Here we look at 6 elemental crystals. For each one, the table gives the Fermi velocity and density of states near the Fermi level, calculated with PW91 using Elk. Keep in mind that the structures were first relaxed with PBE, and only then were the values calculated with another method.

| crystal | structure | mean Fermi velocity (×10⁵ m/s) | DOS within 0.2 eV of the Fermi level (states/eV per atom) |
|---|---|---|---|
| Nb | bcc | 5.5 | 1.6 |
| Ta | fcc | 5.5 | 1.2 |
| Ni | fcc | 2.8 | 1.7 |
| Ti | fcc | 3.4 | 1.7 |
| Nb | fcc | 4.9 | 1.5 |
| Si | Pm-3m | 13.0 | 0.4 |

The highest Fermi velocity belongs to Si (13.0 ×10⁵ m/s), and the lowest to Ni (2.8 ×10⁵ m/s). The Fermi velocity and the density of states near the Fermi level tend to move in opposite directions: where the Fermi velocity is higher, the density of states near the Fermi level is mostly lower. Here is one case that does not fit: the Fermi velocity is 5.5 ×10⁵ m/s for Nb (bcc) and 4.9 ×10⁵ m/s for Nb (fcc), while the density of states near the Fermi level is 1.6 states/eV per atom for Nb (bcc) and 1.5 states/eV per atom for Nb (fcc), so Nb (bcc) has the higher density of states near the Fermi level of the two.